# Films with (11-20) faces that contain selenium: band gap and ionisation energy

Here are 11 films with (11-20) faces that contain selenium, each with its band gap and ionisation energy. The numbers come from calculations with r2SCAN, run in VASP. Before these calculations, the structures had already been relaxed with PBE.

| crystal | crystal structure | film | band gap (eV) | ionisation energy (eV) |
|---|---|---|---|---|
| Ge2SnTeSe2(11-20) | P3m1 | 6.2 Å | 0.78 | 5.008 |
| Cd2TeSe(11-20) | P3m1 | 9.1 Å | 1.84 | 5.868 |
| Pb5SeS4(11-20) | R-3m | 8.6 Å | 1.61 | 4.859 |
| Zn2SeS(11-20) | R3m | 7.9 Å | 2.60 | 6.198 |
| Pb2TeSe(11-20) | R-3m | 4.5 Å | 1.59 | 4.990 |
| Pb2SeS(11-20) | R-3m | 8.6 Å | 1.55 | 4.873 |
| HgCdSe2(11-20) | P3m1 | 4.4 Å | 2.01 | 5.957 |
| MgPbTeSe(11-20) | R3m | 6.4 Å | 1.01 | 4.819 |
| SnPb2SeS2(11-20) | P3m1 | 6.4 Å | 0.64 | 4.472 |
| Sn3Te2Se(11-20) | P-3m1 | 8.9 Å | 0.79 | 4.721 |
| Zn4CdSe5(11-20) | R3m | 8.2 Å | 2.13 | 6.034 |

The band gap and the ionisation energy mostly move together. A larger band gap usually comes with a higher ionisation energy. Pb5SeS4(11-20) and Ge2SnTeSe2(11-20) break the pattern. The band gap of Pb5SeS4(11-20), 1.61 eV, is larger than the 0.78 eV of Ge2SnTeSe2(11-20). Even so, its ionisation energy is lower: 4.859 eV against 5.008 eV.

Among the crystals, 3 contain tin. Their mean band gap is 0.74 eV, compared with 1.79 eV for the others. Zn2SeS(11-20) has the largest band gap in the table. The smallest belongs to SnPb2SeS2(11-20).